**Minimum direct gaps across crystals that contain gallium**

Below are 11 crystals that contain gallium. The minimum direct gaps in the table come from LDA calculations run in GPAW. The crystal structures were relaxed with PBEsol beforehand, and these calculations use those geometries. The mean atomic mass follows from the formula alone and was not computed.

```
crystal,structure,minimum direct gap (eV),mean atomic mass (u)
ScGaB2N4,Cm,2.0,24
Sc4Al2GaInN8,Cmmm,0.8,33
Al2GaInO6,Cm,2.8,33
Al3GaP4,Cm,1.8,34
AlGaCu2O4,P-3m1,2.1,36
ScGaCu2O4,P-3m1,1.5,38
GaAlP2,R3m,1.8,40
AlGa2SbP2,I-4m2,0.4,58
GaAlAs2,Pmn2_1,1.0,62
Ga4InAs2P3,Cm,0.7,64
Ga3SbP2,Imm2,0.6,65
```

There is a tendency for the mean atomic mass to be lower where the minimum direct gap is larger. GaAlP2 has a larger minimum direct gap than Sc4Al2GaInN8 (1.8 eV vs. 0.8 eV), yet the mean atomic mass of GaAlP2 is higher: 40 u vs. 33 u.